On the minimum direct gaps of crystals of space group Pmc2_1

We consider here 8 crystals of space group Pmc2_1, whose minimum direct gaps were computed with r2SCAN+rVV10 in VASP and are listed in the table that follows. All structures had been relaxed beforehand at the PBE+D3(BJ) level. The mean atomic mass is not a result of the calculations but follows directly from the chemical formula.

```json
[
  {"crystal": "BiSbTe3", "mean atomic mass (u)": 142.71, "minimum direct gap (eV)": 0.552},
  {"crystal": "Sn2SeS3", "mean atomic mass (u)": 68.76, "minimum direct gap (eV)": 1.103},
  {"crystal": "W2TeS3", "mean atomic mass (u)": 98.58, "minimum direct gap (eV)": 1.350},
  {"crystal": "Mo2SeS3", "mean atomic mass (u)": 61.18, "minimum direct gap (eV)": 1.429},
  {"crystal": "BiSbSe2I2", "mean atomic mass (u)": 123.75, "minimum direct gap (eV)": 1.705},
  {"crystal": "TeO2", "mean atomic mass (u)": 53.20, "minimum direct gap (eV)": 3.485},
  {"crystal": "SeO2", "mean atomic mass (u)": 36.99, "minimum direct gap (eV)": 4.084},
  {"crystal": "SO2", "mean atomic mass (u)": 21.35, "minimum direct gap (eV)": 4.646}
]
```

On the whole, crystals with a higher mean atomic mass have a smaller minimum direct gap, though the tendency is not without exceptions. Compare BiSbSe2I2 with Sn2SeS3: the mean atomic mass is higher for BiSbSe2I2 (123.75 u, against 68.76 u), whereas the minimum direct gap is larger (1.705 eV, against 1.103 eV).